Below are 21 point defects in crystals that contain nickel with their defect formation energy and density of states near the Fermi level. Each value was computed in GPAW 26.7.0 at the PBEsol level.

| crystal | crystal structure | defect | defect formation energy (eV) | DOS within 0.4 eV of the Fermi level (states/eV per atom) |
|---|---|---|---|---|
| NiMoP2 | P6_3/mmc | Mo-on-P antisite, cell of 32 atoms | 4.065 | 0.377 |
| MnNi2Si | Heusler | Si vacancy, cell of 31 atoms | 2.952 | 0.696 |
| Co2NiSi6 | P-3m1 | Si vacancy (next to 4 Co), cell of 35 atoms | 2.760 | 0.297 |
| NiPtTe2 | R3m | Ni-on-Te antisite (next to 3 Ni), cell of 28 atoms | 2.690 | 0.583 |
| Co3NiSi8 | R-3m | Co vacancy (site 1 of 2), cell of 35 atoms | 2.555 | 0.245 |
| Ti2Ni | antifluorite | Ti-on-Ni antisite, cell of 24 atoms | 2.545 | 1.546 |
| CoNiSi4 | P4/mmm | Si vacancy, cell of 23 atoms | 2.423 | 0.309 |
| InNi2AuBi | P3m1 | Bi-on-Ni antisite (next to 3 Au, 3 Bi, 2 In and 3 Ni), cell of 30 atoms | 2.317 | 0.460 |
| V13Ni3 | P4/mmm | Ni vacancy (site 2 of 3), cell of 31 atoms | 2.291 | 1.222 |
| Al2NiRu | P4/mmm | Ru vacancy, cell of 31 atoms | 1.980 | 0.423 |
| CoNi3Si8 | Pm-3m | Si vacancy, cell of 23 atoms | 1.742 | 0.263 |
| BaNi2P4 | I4/mmm | Ni vacancy, cell of 27 atoms | 1.718 | 0.369 |
| Al3CoNiIr | P4mm | Co vacancy, cell of 23 atoms | 1.178 | 0.404 |
| TiCoNiSi6 | P3m1 | Co-on-Si antisite (next to 3 Co, 6 Si and 1 Ti), cell of 36 atoms | 0.934 | 0.406 |
| NiCuSi | half-Heusler | Cu-on-Ni antisite, cell of 24 atoms | 0.668 | 0.440 |
| BaNiRuAs2 | I-4m2 | Ru vacancy, cell of 24 atoms | 0.493 | 0.666 |
| Li2InNi | F-43m | In-on-Li antisite (next to 4 In and 4 Li), cell of 32 atoms | 0.423 | 0.419 |
| Al4CoNiRu2 | R-3m | Co-on-Ni antisite, cell of 32 atoms | 0.293 | 0.304 |
| NiSi2 | I4/mmm | Si vacancy, −0.75% biaxial strain in the (001) plane, cell of 23 atoms | 0.292 | 0.268 |
| NiCu7 | Fm-3m | Ni-on-Cu antisite (next to 12 Cu), cell of 32 atoms | 0.077 | 0.401 |
| AlCoNiRu | F-43m | Al-on-Ni antisite, cell of 32 atoms | -1.835 | 1.118 |

Top of the range in density of states near the Fermi level: the Ti-on-Ni antisite in Ti2Ni, 1.546 states/eV per atom. Bottom: the Co vacancy in Co3NiSi8, 0.245 states/eV per atom. The defect formation energy and the density of states near the Fermi level show no clear relation in this table. The defect formation energy hardly separates the Co vacancy in Co3NiSi8 (2.555 eV) from the Ti-on-Ni antisite in Ti2Ni (2.545 eV). The density of states near the Fermi level does, at 0.245 states/eV per atom and 1.546 states/eV per atom.